## Crystals of space group P4/nmm: band gap and volume per atom

We run VASP 6.6.1 with GAM on 7 crystals of space group P4/nmm and report their calculated band gap and volume per atom in the table. The formula alone fixes the mean atomic mass, so the calculations do not affect it.

```
crystal      band gap (eV)  mean atomic mass (u)  volume per atom (Å³)
MgHF                  1.64                 14.77                  9.94
Na2InH4BrO4           3.10                 25.73                 14.49
WO3                   0.61                 57.96                 14.65
TiCu                  0.00                 55.71                 14.81
Na2InH4IO4            2.87                 29.64                 15.49
SrHF                  2.83                 35.88                 17.09
SrMnSn                0.00                 87.09                 29.75
```

The 4 crystals that contain hydrogen have a mean band gap of 2.61 eV, the others one of 0.20 eV. Crystals with a higher mean atomic mass mostly have a smaller band gap. An exception is Na2InH4IO4, whose mean atomic mass of 29.64 u is higher than that of MgHF (14.77 u), while its band gap, 2.87 eV, is larger than that of MgHF, 1.64 eV.